This table holds calculated defect formation energy, maximum shift of a host atom, maximum gap near the Fermi level and outward shift of the neighbours for 9 sulfur vacancies. The method is PBE+D3(BJ), the program VASP.

```
crystal	crystal structure	defect	defect formation energy (eV)	max. shift of a host atom (Å)	max. gap near the Fermi level (eV)	mean outward shift of neighbours (Å)
MoS2	R3m	S vacancy (site 1 of 2), +1.5% biaxial strain in the (0001) plane, cell of 35 atoms	1.841	0.1	0.266	-0.008
W2Se3S	C2/m	S vacancy, cell of 23 atoms	3.684	0.1	0.564	-0.057
W2MoTeS5	Cm	S vacancy (site 1 of 5), cell of 26 atoms	3.210	0.1	0.310	-0.019
WMoSe2S2	P3m1	S vacancy (site 2 of 4), cell of 35 atoms	3.431	0.1	0.295	0.015
ZrSn2S6	C2/m	S vacancy (next to 2 Sn and 1 Zr), cell of 26 atoms	1.898	0.6	0.306	0.091
HfSn3S8	Cm	S vacancy (site 2 of 8), cell of 23 atoms	1.777	1.2	0.763	-0.075
SnS2	P6_3mc	S vacancy (site 1 of 2), cell of 23 atoms	1.849	0.7	0.458	0.012
GaInS2	P-6m2	S vacancy (next to 3 In), cell of 31 atoms	2.055	0.2	0.636	-0.230
ZrSn4S10	P-3m1	S vacancy (site 3 of 5), cell of 44 atoms	1.695	0.7	0.671	0.051
```

The maximum gap near the Fermi level mostly rises with the maximum shift of a host atom: a larger maximum shift of a host atom tends to mean a larger maximum gap near the Fermi level. Compare the S vacancy in ZrSn2S6 with the S vacancy in W2Se3S: maximum shift of a host atom 0.6 Å against 0.1 Å, maximum gap near the Fermi level 0.306 eV against 0.564 eV. The maximum shift of a host atom of the S vacancy in ZrSn2S6 is larger, and still its maximum gap near the Fermi level is smaller. The S vacancy in SnS2 and the S vacancy in GaInS2 also run against the tendency, since the maximum shift of a host atom is larger for the S vacancy in SnS2 (0.7 Å against 0.2 Å) but the maximum gap near the Fermi level of the S vacancy in SnS2 (0.458 eV) is smaller than that of the S vacancy in GaInS2 (0.636 eV). The largest maximum gap near the Fermi level in the table belongs to the S vacancy in HfSn3S8, 0.763 eV, the smallest to the S vacancy in MoS2, 0.266 eV. For the 3 crystals that contain molybdenum, the mean maximum gap near the Fermi level is 0.290 eV. For the rest it is 0.566 eV. All defects are neutral. Their energies assume that atoms are exchanged with the pure elements.